**A table of crystals that contain indium with their transverse speed of sound, maximum zone-centre phonon frequency without LO shift and estimated Vickers hardness**

This table holds calculated transverse speed of sound, maximum zone-centre phonon frequency without LO shift and estimated Vickers hardness for 7 crystals that contain indium. The method was PBEsol, run in GPAW.

\begin{tabular}{lrrr}
\hline
crystal & transverse speed of sound (km/s) & max. phonon at Γ, no LO shift (cm⁻¹) & estimated Vickers hardness (GPa) \\
\hline
In3Sb2As (Imm2) & 1.99 & 210.8 & 3.42 \\
In2AsP (R3m) & 2.36 & 303.9 & 4.41 \\
In3SbP2 (Imm2) & 2.31 & 318.7 & 4.21 \\
AlIn3As4 (P-43m) & 2.38 & 328.1 & 4.47 \\
AlInSbP (P3m1) & 2.54 & 405.2 & 4.41 \\
InN (zinc blende) & 2.77 & 455.9 & 8.01 \\
InAlN2 (P3m1) & 3.64 & 707.1 & 10.91 \\
\hline
\end{tabular}

InAlN2 has the highest transverse speed of sound in the table, at 3.64 km/s. In3Sb2As has the lowest transverse speed of sound, at 1.99 km/s. On the whole, a crystal with a higher transverse speed of sound also has a higher maximum zone-centre phonon frequency without LO shift. This is a tendency, not a law. Compare In2AsP and In3SbP2. In2AsP has the higher transverse speed of sound, 2.36 km/s against 2.31 km/s. But its maximum zone-centre phonon frequency without LO shift, 303.9 cm⁻¹, is lower than the 318.7 cm⁻¹ of In3SbP2. Take the averages. The 3 crystals that contain arsenic come to 2.24 km/s in transverse speed of sound, and the rest to 2.81 km/s.